## Results for crystals that contain hafnium: longitudinal speed of sound, Poisson's ratio, Debye temperature and volume per atom

Listed are 16 crystals that contain hafnium with their longitudinal speed of sound, Poisson's ratio, Debye temperature and volume per atom, as calculated in UPET with PET-OMat-S.

```json
[
  {"crystal": "Hf3Ga2", "structure": "P4/mbm", "longitudinal speed of sound (km/s)": 4.3, "Poisson's ratio": 0.27, "elastic Debye temperature (K)": 294.90, "volume per atom (Å³)": 19.4},
  {"crystal": "Hf2SiC", "structure": "R-3m", "longitudinal speed of sound (km/s)": 4.9, "Poisson's ratio": 0.31, "elastic Debye temperature (K)": 337.63, "volume per atom (Å³)": 15.7},
  {"crystal": "HfCoIr2Si4", "structure": "Pm", "longitudinal speed of sound (km/s)": 4.7, "Poisson's ratio": 0.28, "elastic Debye temperature (K)": 349.79, "volume per atom (Å³)": 14.6},
  {"crystal": "HfW2SnN4O4", "structure": "Cm", "longitudinal speed of sound (km/s)": 6.0, "Poisson's ratio": 0.35, "elastic Debye temperature (K)": 398.13, "volume per atom (Å³)": 14.2},
  {"crystal": "HfVO4", "structure": "Cm", "longitudinal speed of sound (km/s)": 5.9, "Poisson's ratio": 0.33, "elastic Debye temperature (K)": 409.96, "volume per atom (Å³)": 13.6},
  {"crystal": "HfCo2", "structure": "cubic Laves", "longitudinal speed of sound (km/s)": 4.7, "Poisson's ratio": 0.31, "elastic Debye temperature (K)": 340.55, "volume per atom (Å³)": 13.5},
  {"crystal": "Hf3Ti3N4", "structure": "R32", "longitudinal speed of sound (km/s)": 6.1, "Poisson's ratio": 0.27, "elastic Debye temperature (K)": 491.39, "volume per atom (Å³)": 12.7},
  {"crystal": "Zr2Hf2CN3", "structure": "R3m", "longitudinal speed of sound (km/s)": 6.5, "Poisson's ratio": 0.25, "elastic Debye temperature (K)": 542.34, "volume per atom (Å³)": 12.1},
  {"crystal": "ZrHfNbN3", "structure": "P-3m1", "longitudinal speed of sound (km/s)": 6.6, "Poisson's ratio": 0.29, "elastic Debye temperature (K)": 522.29, "volume per atom (Å³)": 11.6},
  {"crystal": "Hf2Nb3N5", "structure": "P-6m2", "longitudinal speed of sound (km/s)": 7.1, "Poisson's ratio": 0.24, "elastic Debye temperature (K)": 614.54, "volume per atom (Å³)": 11.4},
  {"crystal": "Hf5TiN6", "structure": "P2/m", "longitudinal speed of sound (km/s)": 5.9, "Poisson's ratio": 0.26, "elastic Debye temperature (K)": 492.79, "volume per atom (Å³)": 11.4},
  {"crystal": "HfGeO4", "structure": "Cmmm", "longitudinal speed of sound (km/s)": 6.7, "Poisson's ratio": 0.28, "elastic Debye temperature (K)": 548.92, "volume per atom (Å³)": 11.3},
  {"crystal": "Hf3Nb2Mo3N8", "structure": "Pm", "longitudinal speed of sound (km/s)": 6.6, "Poisson's ratio": 0.27, "elastic Debye temperature (K)": 555.09, "volume per atom (Å³)": 11.1},
  {"crystal": "HfTi5O6", "structure": "P-6", "longitudinal speed of sound (km/s)": 7.9, "Poisson's ratio": 0.23, "elastic Debye temperature (K)": 694.55, "volume per atom (Å³)": 10.9},
  {"crystal": "Hf3W3Mo2N8", "structure": "Pm", "longitudinal speed of sound (km/s)": 6.6, "Poisson's ratio": 0.25, "elastic Debye temperature (K)": 565.73, "volume per atom (Å³)": 10.8},
  {"crystal": "Hf3Ti5N8", "structure": "P2/m", "longitudinal speed of sound (km/s)": 7.1, "Poisson's ratio": 0.26, "elastic Debye temperature (K)": 616.57, "volume per atom (Å³)": 10.5}
]
```

Where the Debye temperature was higher, the volume per atom was mostly smaller. HfW2SnN4O4 and HfCo2 did not fit the tendency. HfW2SnN4O4 had the higher Debye temperature, 398.13 K against 340.55 K, and still the larger volume per atom, 14.2 Å³ against 13.5 Å³. The 9 crystals that contain nitrogen had a mean volume per atom of 11.8 Å³, the others one of 14.1 Å³. At the top of the range in volume per atom stood Hf3Ga2 with 19.4 Å³, and at the bottom Hf3Ti5N8 with 10.5 Å³.